### Crystals of two elements: calculated band gaps

The band gaps given below for 8 crystals of two elements were obtained from LAK calculations performed with VASP. The structures employed here were taken from earlier relaxations performed with r2SCAN+D3(BJ). The mean atomic mass is fixed by the chemical formula and is therefore not a result of the calculations.

```
crystal           mean atomic mass (u)  band gap (eV)
H2O (C222_1)                      6.00          5.108
H2O (I4_1/amd)                    6.00          6.238
SiP (Cmc2_1)                     29.53          1.681
P4S5 (P2_1/m)                    31.58          2.780
TaS2 (CdI2 type)                 81.69          0.000
WS2 (P6_3/mmc)                   82.65          1.185
InTe (R3m)                      121.21          0.876
Hf3Te2 (I4/mmm)                 158.13          0.000
```

In most cases, a crystal whose band gap is larger has a mean atomic mass that is lower. InTe and TaS2 depart from this trend: InTe has the larger band gap (0.876 eV against 0.000 eV), yet its mean atomic mass is higher (121.21 u against 81.69 u).